The table lists 10 films with (10-10) faces with their surface energy and work function. All values were calculated with PBEsol in Quantum ESPRESSO 7.5.

```
crystal,crystal structure,film,surface energy (J/m²),work function (eV)
Pt2Ge(10-10),P-62m,5.9 Å,1.661,5.140
CoNi2Si6(10-10),P-3m1,6.5 Å,1.869,4.876
V2AlC(10-10),P6_3/mmc,5.0 Å,3.143,4.334
Al3Cu(10-10),P-3m1,4.8 Å,0.759,4.294
VBe2(10-10),P6_3/mmc,7.5 Å,3.022,4.198
Hf2HC(10-10),R-3m,3.8 Å,2.542,4.001
HfMoP(10-10),P-62m,11.9 Å,2.545,3.987
TiWN2(10-10),P-3m1,9.8 Å,1.561,3.833
Sc2CO(10-10),R-3m,4.6 Å,2.740,3.811
LaZnPd2(10-10),P6_3/mmc,11.4 Å,1.602,3.417
```

Of all crystals here, Pt2Ge(10-10) has the largest work function. Its value is 5.140 eV. The smallest work function belongs to LaZnPd2(10-10), with 3.417 eV. The surface energy does not follow the work function in any clear way here.